Computed values for crystals of space group Cm that contain nitrogen: effective hole mass, effective electron mass and band gap

The table lists the effective hole mass, effective electron mass and band gap of 11 crystals of space group Cm that contain nitrogen. The values were calculated with PBE in GPAW. The crystal structures had been relaxed with PBEsol before these calculations. Unlike the other values, the mean atomic mass follows directly from the formula.

| crystal | hole mass (mₑ) | electron mass (mₑ) | mean atomic mass (u) | band gap (eV) |
|---|---|---|---|---|
| Sc2Al3GaN6 | 4.2 | 0.8 | 27.1 | 3.0 |
| ScAl3Ga2N6 | 3.0 | 0.5 | 29.1 | 3.2 |
| LuY3Si6N8O6 | 1.5 | 0.6 | 34.1 | 2.8 |
| Y2AlGaN4 | 3.1 | 0.2 | 41.3 | 1.4 |
| Y3Sc2GaN6 | 0.5 | 0.2 | 42.5 | 0.4 |
| Y3AlGa2N6 | 2.2 | 0.3 | 43.1 | 1.7 |
| YAlGaInN4 | 1.7 | 0.2 | 44.6 | 1.3 |
| Al2GaIn3N6 | 0.4 | 0.1 | 46.0 | 1.0 |
| AlGaIn2N4 | 0.3 | 0.1 | 47.8 | 0.7 |
| AlGa2In3N6 | 0.3 | 0.1 | 49.6 | 0.7 |
| Y3Ga2InN6 | 0.6 | 0.2 | 50.4 | 1.3 |

The table shows a tendency. The larger the effective hole mass, the larger the band gap, in most cases. Y2AlGaN4 goes against this tendency when set beside LuY3Si6N8O6. Its effective hole mass is larger (3.1 mₑ against 1.5 mₑ). Its band gap is smaller (1.4 eV against 2.8 eV). The 5 crystals that contain indium have a mean effective hole mass of 0.7 mₑ. The others have a mean of 2.4 mₑ.

Calculations with PBE usually underestimate band gaps compared with measurement. Whether all of these crystals can be made is not shown by such calculations. Some of them exist only on paper.